Crystals of space group Pm-3m that contain selenium: lattice parameter a, density and formation energy

Values of lattice parameter a, density and formation energy for 8 crystals of space group Pm-3m that contain selenium. They were calculated in MACE with MACE-MPA-0.

| crystal | a (Å) | density (g/cm³) | formation energy (eV/atom) |
|---|---|---|---|
| YBi3Se4 | 6.0830 | 7.61 | -0.4842 |
| Cd4Se3S | 5.6876 | 6.49 | -0.4879 |
| Ge3SnSe4 | 5.7607 | 5.67 | -0.2502 |
| MgSn3Se4 | 5.9409 | 5.51 | -0.5817 |
| Ba4Te3Se | 6.9891 | 4.92 | -1.8481 |
| Sr4Te3Se | 6.6253 | 4.64 | -1.8213 |
| Ca4Te3Se | 6.3020 | 4.13 | -1.7443 |
| Ca4Se3O | 5.7619 | 3.59 | -2.0481 |

- There is a tendency here. Crystals with a higher formation energy usually have a higher density.
- Compare Ca4Te3Se with Ba4Te3Se. Ca4Te3Se has the higher formation energy (-1.7443 eV/atom against -1.8481 eV/atom), but its density is lower (4.13 g/cm³ against 4.92 g/cm³).
- Split the table by whether the crystals contain tellurium. The 3 that do have a mean formation energy of -1.8046 eV/atom. The others average -0.7704 eV/atom.
- Down one group: Ca4Te3Se -1.7443 eV/atom, Sr4Te3Se -1.8213 eV/atom, Ba4Te3Se -1.8481 eV/atom. The formation energy falls at each step.